Here we compare 10 crystals of space group Im-3m by their density, lattice parameter a and formation energy. All values come from calculations with PBEsol in ABINIT.

\begin{tabular}{lrrr}
\hline
crystal & density (g/cm³) & a (Å) & formation energy (eV/atom) \\
\hline
TaW7 & 19.179 & 6.33 & -0.0543 \\
Ta3W5 & 18.643 & 6.39 & -0.1027 \\
TiW7 & 17.747 & 6.30 & -0.0686 \\
Nb3W5 & 15.272 & 6.39 & -0.0622 \\
Ta3Mo5 & 13.208 & 6.36 & -0.1598 \\
V3Mo5 & 9.140 & 6.13 & -0.1176 \\
V7Pt & 8.758 & 5.94 & -0.2271 \\
V7Rh & 7.391 & 5.91 & -0.1823 \\
Se3S & 5.489 & 5.46 & 0.1798 \\
SeS3 & 4.085 & 5.22 & 0.3253 \\
\hline
\end{tabular}

When we move to crystals whose density is higher, the lattice parameter a mostly becomes larger too. Compare TaW7 with Nb3W5: the density is 19.179 g/cm³ for TaW7 and 15.272 g/cm³ for Nb3W5, while the lattice parameter a is 6.33 Å and 6.39 Å. So the crystal with the higher density here has the smaller lattice parameter a. Of all entries, TaW7 has the highest density, at 19.179 g/cm³, and SeS3 the lowest density, at 4.085 g/cm³.